Crystals that contain oxygen: band gaps

For this exercise I calculated the band gaps of 11 crystals that contain oxygen with HSE06+D3(BJ)-ATM, running the unnamed code, and collected the results in the table below. All calculations start from structures relaxed with another method, PBE. Unlike the other columns, the mean atomic mass needs no calculation beyond the formula.

| crystal | band gap (eV) | mean atomic mass (u) |
|---|---|---|
| Na2MgC2O6 (R-3) | 6.45 | 17.30 |
| HfTi3O8 (P-4m2) | 3.91 | 37.51 |
| Ca2Ga2O5 (Ima2) | 3.75 | 33.29 |
| MgZnAl3InO8 (Cm) | 4.23 | 29.53 |
| SrRuO3 (Pnma) | 0.00 | 47.34 |
| GaInO3 (R3m) | 2.80 | 46.51 |
| VAgO3 (C2/c) | 3.22 | 41.36 |
| ZrO2 (P2_1/c) | 5.19 | 41.07 |
| Li8SO3 (Pm-3m) | 4.66 | 11.30 |
| ZnCd3O4 (P-43m) | 1.21 | 58.33 |
| NaCa2LaTi4O12 (P-42m) | 3.34 | 31.28 |

On the whole, band gap falls as mean atomic mass rises in this table, though not in every case. There are exceptions, such as ZrO2 and NaCa2LaTi4O12: ZrO2 has the higher mean atomic mass (41.07 u against 31.28 u), yet its band gap is larger (5.19 eV against 3.34 eV).